# Calculated substitution energy and density of states near the Fermi level for point defects in crystals that contain titanium

For 13 point defects in crystals that contain titanium, the substitution energy and density of states near the Fermi level were calculated with rVV10 in the unnamed code. The results are listed in the table below.

| crystal | crystal structure | defect | substitution energy (eV) | DOS within 0.4 eV of the Fermi level (states/eV per atom) |
|---|---|---|---|---|
| Zr2TiWTe8 | P-1 | Sc-doped, cell of 36 atoms | -0.5 | 0.56 |
| TiTe2 | CdI2 type | Al-doped, cell of 27 atoms | 1.5 | 0.53 |
| ZrTiSe4 | P2/m | Cl-doped, cell of 24 atoms | -1.1 | 0.41 |
| TiMo3Te2Se6 | Imm2 | Br-doped, cell of 24 atoms | 0.1 | 0.38 |
| Zr2TiSe4S2 | P3m1 | Nb-doped, cell of 36 atoms | 1.6 | 0.37 |
| Ti2Te2C | I4/mmm | Sb-doped, cell of 25 atoms | 0.8 | 0.73 |
| TiMoSe2S2 | P3m1 | As-doped, cell of 24 atoms | 1.7 | 0.43 |
| TiVSn2Se8 | Cm | As-doped, cell of 24 atoms | 0.7 | 0.44 |
| TiNb2PtS8 | P3m1 | W-doped, cell of 48 atoms | 1.7 | 0.40 |
| Zr3TiTe7Se | P3m1 | Bi-doped, cell of 36 atoms | 1.4 | 0.51 |
| TiS2 | CdI2 type | Hf-doped, cell of 27 atoms | -0.6 | 0.23 |
| TiSe2 | R-3m | Ta-doped, cell of 36 atoms | 0.9 | 0.42 |
| Hf2TiTaSe8 | C2/m | Te-doped, cell of 36 atoms | 0.8 | 0.40 |

Here the density of states near the Fermi level and the substitution energy do not vary together in any recognizable way. Defect energies are for neutral defects, with atoms exchanged with the pure elements.